This table lists the volume per atom and lattice parameter c of 7 crystals of space group I-42m that contain oxygen. The values were calculated with SevenNet-0+D3(BJ) in SevenNet 0.13.0.

| crystal | volume per atom (Å³) | c (Å) |
|---|---|---|
| BaCaHf2O6 | 13.7 | 8.334 |
| ZrHf2SnO8 | 11.4 | 10.564 |
| Zr2HfTiO8 | 11.0 | 10.393 |
| LaAl2BiO6 | 10.8 | 7.612 |
| LaYAl2O6 | 10.5 | 7.573 |
| LuYAl2O6 | 10.0 | 7.411 |
| YScAl2O6 | 9.8 | 7.351 |

When the lattice parameter c is larger, the volume per atom is usually larger too. Comparing ZrHf2SnO8 and BaCaHf2O6 shows an exception. The lattice parameter c is larger for ZrHf2SnO8 (10.564 Å) than for BaCaHf2O6 (8.334 Å). The volume per atom, however, is smaller for ZrHf2SnO8 (11.4 Å³) than for BaCaHf2O6 (13.7 Å³). The table spans values of the volume per atom from 9.8 Å³ to 13.7 Å³. The top value is found for BaCaHf2O6. The bottom value is found for YScAl2O6.